# Lattice parameter a, formation energy and density, computed for crystals with the spinel structure

So what's in the table: 6 crystals with the spinel structure, with lattice parameter a, formation energy and density for each, worked out using SevenNet-0 in SevenNet.

```
crystal    a (Å)  formation energy (eV/atom)  density (g/cm³)
LiMn2Te4  11.560                       −0.28            5.394
CuIr2S4    9.940                       −0.36            7.793
MgRh2O4    8.662                       −1.29            6.013
ZnIn2O4    9.054                       −1.55            6.426
ZnGa2O4    8.459                       −1.81            5.900
ZnAl2O4    8.178                       −2.66            4.453
```

In most cases, a crystal with a higher formation energy also has a larger lattice parameter a. It doesn't hold for MgRh2O4 compared with ZnIn2O4. Its formation energy is higher (−1.29 eV/atom against −1.55 eV/atom), yet its lattice parameter a, at 8.662 Å, is smaller than that of ZnIn2O4, at 9.054 Å.